**Formation energy and volume per atom of crystals that contain lead from calculation**

The table lists the formation energy and volume per atom of 13 crystals that contain lead, calculated with SevenNet-0 in SevenNet 0.13.0. Unlike the other columns, the mean atomic mass is derived from the formula rather than calculated.

```json
[
  {"crystal": "Ti4Pb2ClO9F (Cm)", "mean atomic mass (u)": 47.3, "formation energy (eV/atom)": -2.61, "volume per atom (Å³)": 14.2},
  {"crystal": "HfTi2PbO6 (P4/mmm)", "mean atomic mass (u)": 57.7, "formation energy (eV/atom)": -2.42, "volume per atom (Å³)": 11.9},
  {"crystal": "Zr2TiPb3O9 (P3m1)", "mean atomic mass (u)": 66.4, "formation energy (eV/atom)": -2.42, "volume per atom (Å³)": 14.4},
  {"crystal": "Si3Ge4Pb (Amm2)", "mean atomic mass (u)": 72.7, "formation energy (eV/atom)": 0.13, "volume per atom (Å³)": 24.6},
  {"crystal": "BaSrPb2O6 (Imm2)", "mean atomic mass (u)": 73.5, "formation energy (eV/atom)": -1.75, "volume per atom (Å³)": 16.0},
  {"crystal": "LaNbPb2O6 (P4/mmm)", "mean atomic mass (u)": 74.2, "formation energy (eV/atom)": -1.94, "volume per atom (Å³)": 16.5},
  {"crystal": "CsPbF3 (cubic perovskite)", "mean atomic mass (u)": 79.4, "formation energy (eV/atom)": -2.51, "volume per atom (Å³)": 23.5},
  {"crystal": "TaPb2BiO6 (Amm2)", "mean atomic mass (u)": 90.0, "formation energy (eV/atom)": -1.74, "volume per atom (Å³)": 17.7},
  {"crystal": "Au3Pb2Sb3O8 (R32)", "mean atomic mass (u)": 93.7, "formation energy (eV/atom)": -0.58, "volume per atom (Å³)": 16.3},
  {"crystal": "SnPb2Se3 (P-3m1)", "mean atomic mass (u)": 128.3, "formation energy (eV/atom)": -0.53, "volume per atom (Å³)": 29.3},
  {"crystal": "Pb2SeS (R-3m)", "mean atomic mass (u)": 131.4, "formation energy (eV/atom)": -0.56, "volume per atom (Å³)": 28.6},
  {"crystal": "Pb2SbF (P4/mmm)", "mean atomic mass (u)": 138.8, "formation energy (eV/atom)": -0.77, "volume per atom (Å³)": 28.4},
  {"crystal": "Pb2TeS (C2/m)", "mean atomic mass (u)": 143.5, "formation energy (eV/atom)": -0.47, "volume per atom (Å³)": 31.2}
]
```

Of the crystals in the table, Si3Ge4Pb has the highest formation energy (0.13 eV/atom) and Ti4Pb2ClO9F the lowest formation energy (-2.61 eV/atom). The volume per atom mostly increases together with the formation energy. The trend does not hold for BaSrPb2O6 and CsPbF3. Although the formation energy of BaSrPb2O6 is higher (-1.75 eV/atom compared with -2.51 eV/atom), its volume per atom is smaller, at 16.0 Å³ against 23.5 Å³. The comparison of Si3Ge4Pb with SnPb2Se3 gives another counterexample. Of the two, Si3Ge4Pb has the higher formation energy, 0.13 eV/atom against -0.53 eV/atom. Its volume per atom, however, is smaller than that of SnPb2Se3, 24.6 Å³ against 29.3 Å³. For the 3 crystals that contain titanium, the mean formation energy is -2.48 eV/atom. The remaining crystals average -1.07 eV/atom. Calculations of this kind do not show whether all of these crystals can be made, and some exist only on paper.